# Point defects in crystals that contain oxygen and their maximum atomic spin moment and change in volume per atom

Listed below are 14 point defects in crystals that contain oxygen together with their maximum atomic spin moment and change in volume per atom. These values were obtained from calculations with r2SCAN performed in VASP 6.6.1.

| crystal | crystal structure | defect | max. spin moment of an atom (μB) | change in volume (%) |
|---|---|---|---|---|
| CaCu2O2 | I4_1/amd | 12.5% Co | 1.89 | 4.572 |
| Na2CdSiO4 | C222_1 | In-doped, cell of 32 atoms | 0.20 | 2.914 |
| SiO2 | P3_221 | Fe-doped, cell of 27 atoms | 3.31 | 2.462 |
| Sn2SeO3 | R-3m | As-doped, cell of 24 atoms | 0.33 | 1.078 |
| In2O3 | R-3c | 8.33% N | 0.57 | 1.006 |
| MgZnO2 | Pmmn | 12.5% Na | 0.08 | 0.790 |
| Ta2O5 | C2/c | 5% N | 0.54 | 0.782 |
| LiNbO3 | R3c | 12.5% Si | 0.40 | -0.527 |
| K2MoO4 | spinel | 25% V | 0.24 | -0.758 |
| Mg3Ti2O7 | Cmc2_1 | 25% V | 0.95 | -0.793 |
| Mg2ZnO3 | I4/mmm | 25% Li, +1.6% biaxial strain in the (001) plane | 0.21 | -1.839 |
| Mn3O4 | I4_1/amd | 16.7% Zn | 4.42 | -2.072 |
| Hf2SiSnO8 | I-4m2 | V-doped, cell of 24 atoms | 1.11 | -2.608 |
| WO3 | P4/nmm | 25% Fe | 1.97 | -3.638 |

Ordering the crystals by maximum atomic spin moment did not bring their change in volume per atom into any evident pattern. The change in volume per atom ranged from -3.638 % for WO3 with 25% Fe to 4.572 % for CaCu2O2 with 12.5% Co.